## Computed values of band gaps for crystals of four elements

For 10 crystals of four elements, the band gaps were calculated with PBE+D3(BJ), using GPAW, and the results are collected in the following table. The geometries were taken from an earlier relaxation carried out with PBEsol. No calculation is needed for the mean atomic mass, which is determined by the formula of each crystal.

| crystal | band gap (eV) | mean atomic mass (u) |
|---|---|---|
| Na2ZnSnO4 (P-1) | 1.99 | 36.76 |
| NaAgB2Se4 (I422) | 0.73 | 58.55 |
| Al3GaSb2As2 (Pmm2) | 0.57 | 68.00 |
| Ba2BiSbO6 (P4/mmm) | 0.00 | 70.14 |
| GaInAsP (Cm) | 0.23 | 72.61 |
| AlGaBSb3 (P3m1) | 0.00 | 78.80 |
| AlGa3BiSb3 (Pmm2) | 0.00 | 101.30 |
| GaInBiAs (Pmm2) | 0.00 | 117.11 |
| Cs2AgSbI6 (Fm-3m) | 0.24 | 125.69 |
| Cs2InAuI6 (P4/mmm) | 0.00 | 133.90 |

If the crystals are compared pairwise, the one with the higher mean atomic mass mostly has the smaller band gap. Exceptions do occur. For Cs2AgSbI6, a mean atomic mass of 125.69 u is found together with a band gap of 0.24 eV, and for Ba2BiSbO6, a mean atomic mass of 70.14 u together with a band gap of 0.00 eV. Thus Cs2AgSbI6 has the higher mean atomic mass, but its band gap is larger. The 3 crystals that contain bismuth have a mean band gap of 0.00 eV, whereas the mean for the others is 0.54 eV.